### Table of volume per atom and formation energy for crystals that contain tin

Calculations with PBE+D3 in CP2K supplied the volume per atom and formation energy shown below for 18 crystals that contain tin. Unlike the other columns, the mean atomic mass comes from the formula rather than from the calculations.

| crystal | volume per atom (Å³) | mean atomic mass (u) | formation energy (eV/atom) |
|---|---|---|---|
| Sn2Pb (P2) | 30.15 | 148.2 | 0.0716 |
| SnCO4 (P2_1) | 11.70 | 32.5 | −1.0986 |
| Sn2Sb (P2) | 28.90 | 119.7 | 0.0740 |
| Sr6GeSnO2 (Pmma) | 26.73 | 74.9 | −1.4964 |
| SnTe2 (I-42d) | 37.90 | 124.6 | −0.0732 |
| ZnSn2O3 (P2_1/m) | 17.73 | 58.5 | −1.1205 |
| SnO2 (P6_222) | 22.91 | 50.2 | −1.0420 |
| Li2Ag2Sn2Sb3As (Fmm2) | 26.49 | 90.7 | −0.1239 |
| SnSiO4 (C2) | 17.51 | 35.1 | −1.9093 |
| In3Sn (Fm-3m) | 27.32 | 115.8 | 0.0101 |
| Li2Ag2Sn2SbAs3 (Fmm2) | 24.07 | 81.4 | −0.1602 |
| Si2GeSnO8 (P2/m) | 9.48 | 31.3 | −2.0076 |
| SnSe2 (I-42d) | 31.31 | 92.2 | −0.2793 |
| Sn3Se2S4 (P3m1) | 24.46 | 71.4 | −0.3931 |
| InSn2 (P2) | 28.36 | 117.4 | 0.0514 |
| Cd2CuSnO4 (P4mm) | 14.77 | 58.9 | −0.8067 |
| Si2GeSnSe8 (Pmmm) | 24.07 | 73.3 | −0.0090 |
| Cs2GeSnBrCl5 (Pmmm) | 33.35 | 71.4 | −1.5480 |

In this table the largest volume per atom belongs to SnTe2 (37.90 Å³) and the smallest to Si2GeSnO8 (9.48 Å³). Crystals with a larger volume per atom tend to have a higher mean atomic mass as well, although the relation is not strict. One exception is Cs2GeSnBrCl5: its volume per atom of 33.35 Å³ is larger than the 27.32 Å³ of In3Sn, but its mean atomic mass, 71.4 u, is lower than that of In3Sn, 115.8 u. Splitting the table gives a mean volume per atom of 17.26 Å³ for the 7 crystals that contain oxygen and of 28.76 Å³ for all others.

Calculations of this kind do not show whether all of these crystals can be made, and some exist only on paper.